### Table of density, Fermi velocity and density of states near the Fermi level for crystals of two elements

This table gathers calculated density, Fermi velocity and density of states near the Fermi level for 12 crystals of two elements. The calculations were done in VASP 6.6.1 with r2SCAN.

```
crystal             density (g/cm³)  mean Fermi velocity (×10⁵ m/s)  DOS within 0.2 eV of the Fermi level (states/eV per atom)
LiSi (Immm)                     1.5                            6.78                                                        0.2
ScSi (Cmcm)                     3.3                            4.59                                                        0.5
InGe (zinc blende)              5.4                            7.12                                                        0.7
NaIn2 (I4/mmm)                  5.4                            9.44                                                        0.3
TmAl3 (Cu3Au type)              5.6                            1.66                                                        1.7
ZrF2 (I4/mmm)                   5.6                            2.73                                                        0.7
AsTe (NiAs type)                6.5                            9.11                                                        0.6
CrSb (NiAs type)                6.8                            4.49                                                        0.5
CdCu (P4/mmm)                   9.2                           14.37                                                        0.2
ThP (CsCl type)                 9.7                            5.15                                                        0.7
NiMo2 (I4/mmm)                  9.8                            2.02                                                        1.4
LaPd3 (Cu3Au type)             10.2                            7.80                                                        0.2
```

On the whole, the density of states near the Fermi level goes down as the Fermi velocity goes up: where the Fermi velocity is higher, the density of states near the Fermi level tends to be lower. InGe and CrSb go against this. Although InGe has the higher Fermi velocity of the two, 7.12 ×10⁵ m/s against 4.49 ×10⁵ m/s, its density of states near the Fermi level is higher, 0.7 states/eV per atom against 0.5 states/eV per atom.

AsTe and LiSi are another exception: AsTe has the higher Fermi velocity (9.11 ×10⁵ m/s against 6.78 ×10⁵ m/s), yet its density of states near the Fermi level is higher, at 0.6 states/eV per atom compared with 0.2 states/eV per atom. CdCu has the highest Fermi velocity here, 14.37 ×10⁵ m/s, while TmAl3 has the lowest Fermi velocity, 1.66 ×10⁵ m/s.